# A table of outward shift of the neighbours, defect formation energy and maximum shift of a host atom for point defects in crystals that contain platinum

The table below lists 12 point defects in crystals that contain platinum with their outward shift of the neighbours, defect formation energy and maximum shift of a host atom, all of them calculated with PBE+D3(BJ) in VASP 6.6.1.

```
crystal	crystal structure	defect	mean outward shift of neighbours (Å)	defect formation energy (eV)	max. shift of a host atom (Å)
HfPtSe3S	Pm	Hf vacancy, cell of 23 atoms	-0.1	6.73	0.296
TiPtMo2S8	P3m1	Mo vacancy (site 2 of 2), cell of 35 atoms	0.1	6.19	0.565
TiPtSe4	P-3m1	Ti vacancy, cell of 23 atoms	0.0	5.10	0.080
HfPtS4	P2/m	Pt vacancy, +1.6% biaxial strain in the (100) plane, cell of 23 atoms	0.1	4.14	0.324
PtSnSe2S2	P2/m	Sn vacancy, cell of 23 atoms	0.0	3.97	0.380
TaPt3Se7S	P3m1	Pt vacancy (site 2 of 3), cell of 35 atoms	0.0	3.20	0.093
TiPt2Se6	P-3m1	Pt-on-Ti antisite, cell of 36 atoms	0.0	2.65	0.228
PtSe2	CdI2 type	Se-on-Pt antisite, +1.5% biaxial strain in the (0001) plane, cell of 27 atoms	0.2	2.14	0.184
PtSnS4	P2/m	S-on-Pt antisite, −2.25% biaxial strain in the (001) plane, cell of 24 atoms	0.2	2.10	0.592
PtSn3S8	C2/m	S vacancy (site 3 of 4), cell of 23 atoms	-0.1	1.68	1.202
PtSn3Se8	P2/m	Se vacancy (site 3 of 4), cell of 23 atoms	0.0	1.46	0.553
Pt3TeSe2S3	Cm	Se-on-S antisite (site 2 of 3), cell of 27 atoms	0.0	0.07	0.035
```

If you run down the column, the S vacancy in PtSn3S8 has the largest maximum shift of a host atom at 1.202 Å, and the Se-on-S antisite in Pt3TeSe2S3 has the smallest at 0.035 Å. Sorting by maximum shift of a host atom leaves the outward shifts of the neighbours scattered, so for this set there is no clear link between them. If you split the table, the 4 crystals that contain tin come to a mean maximum shift of a host atom of 0.682 Å, and the rest to 0.226 Å.

The energies are for atoms exchanged with the pure elements, and the defects are neutral.